The following table holds calculated distance to the site's neighbours and change in volume per atom for 6 point defects in crystals that contain nitrogen. The calculations used MACE-MPA-0 and were run in MACE 0.3.16.

```
crystal     crystal structure                      defect  mean distance to neighbours (Å)  change in volume (%)
Ta2Nb4C3N3               P3m1                    16.7% Si                             2.77                  4.19
Y2Sc3Al2N7                R3m                    4.76% Si                             2.51                  3.11
ZrHfCN                    R3m   P-doped, cell of 28 atoms                             2.47                  2.59
MoN                    P6_3mc                    12.5% Sn                             2.25                  3.91
Zr2TiN3                 P-3m1  Fe-doped, cell of 24 atoms                             2.23                  0.22
Cu2NF                   P-4m2   C-doped, cell of 32 atoms                             1.90                 −0.50
```

In most cases, where the distance to the site's neighbours is larger, the change in volume per atom is larger too. Y2Sc3Al2N7 with 4.76% Si and MoN with 12.5% Sn go against this tendency: Y2Sc3Al2N7 with 4.76% Si has the larger distance to the site's neighbours of the two (2.51 Å against 2.25 Å), yet its change in volume per atom, 3.11 %, is smaller than that of MoN with 12.5% Sn, 3.91 %.